Table of elastic constant C33, elastic constant C11 and maximum zone-centre phonon frequency without LO shift for crystals of space group P3m1 that contain tin

The table lists elastic constant C33, elastic constant C11 and maximum zone-centre phonon frequency without LO shift for 13 crystals of space group P3m1 that contain tin. All values were calculated at the SevenNet-l3i5 level with SevenNet 0.13.0.

| crystal | C33 (GPa) | C11 (GPa) | max. phonon at Γ, no LO shift (cm⁻¹) |
|---|---|---|---|
| Si2GeSnC2 | 164 | 179 | 815.27 |
| TiSi2SnC2 | 226 | 184 | 875.99 |
| Co2Ni2GeSn | 215 | 252 | 248.36 |
| MoGeSnC | 152 | 116 | 517.00 |
| Si7Sn9 | 89 | 75 | 395.33 |
| Zn5SnTe6 | 73 | 59 | 180.79 |
| PtSi5SnC5 | 400 | 283 | 824.57 |
| Mg4SiSnO8 | 282 | 133 | 863.67 |
| SiGe2Sn3 | 87 | 76 | 309.49 |
| MgSnAs2 | 67 | 68 | 270.40 |
| MgSnP2 | 105 | 76 | 334.02 |
| MgSnN2 | 175 | 190 | 599.39 |
| Ge3Sn4Pb | 70 | 59 | 204.89 |

Of all entries, TiSi2SnC2 has the highest maximum zone-centre phonon frequency without LO shift, 875.99 cm⁻¹. Zn5SnTe6 has the lowest one, 180.79 cm⁻¹. A higher elastic constant C33 mostly goes with a higher maximum zone-centre phonon frequency without LO shift here. An example against the trend: Co2Ni2GeSn has an elastic constant C33 of 215 GPa, Si7Sn9 one of 89 GPa. The maximum zone-centre phonon frequency without LO shift of Co2Ni2GeSn is 248.36 cm⁻¹, which is lower than 395.33 cm⁻¹ for Si7Sn9. Zn5SnTe6 and MgSnAs2 are another exception. Zn5SnTe6 has the higher elastic constant C33, with 73 GPa against 67 GPa. Yet its maximum zone-centre phonon frequency without LO shift is lower, with 180.79 cm⁻¹ against 270.40 cm⁻¹. 4 crystals in the table contain carbon. Their mean maximum zone-centre phonon frequency without LO shift is 758.21 cm⁻¹, compared with 378.48 cm⁻¹ for the remaining ones. The maximum zone-centre phonon frequency without LO shift decreases steadily along MgSnN2 599.39 cm⁻¹, MgSnP2 334.02 cm⁻¹, MgSnAs2 270.40 cm⁻¹.